The table below lists the work function and density of states near the Fermi level of 7 films that contain niobium, all calculated with r2SCAN in GPAW 26.7.0. The crystal structures were relaxed beforehand with PBEsol, not with the method used for these values.

```
crystal          crystal structure                     film  work function (eV)  DOS within 0.2 eV of the Fermi level (states/eV per atom)
TiTaNbC3(010)                 Imm2                    4.4 Å                3.37                                                       0.41
TaNb2(001)                       –  10 Å, Ta at the surface                3.70                                                       0.81
TaNb(100)                        –  10 Å, Nb at the surface                3.63                                                       0.81
Ta2Nb4C3(10-10)                  –   8 Å, Ta at the surface                3.68                                                       0.82
TiNb(100)                     Cmmm                    9.7 Å                3.49                                                       1.31
Ta2NbC3(10-10)               P-3m1                    5.4 Å                4.28                                                       0.31
NbPd3(100)                  I4/mmm                    3.9 Å                4.85                                                       1.12
```

There is no clear trend linking density of states near the Fermi level and work function among the entries here. The highest density of states near the Fermi level in the table belongs to TiNb(100) (1.31 states/eV per atom). The lowest belongs to Ta2NbC3(10-10) (0.31 states/eV per atom).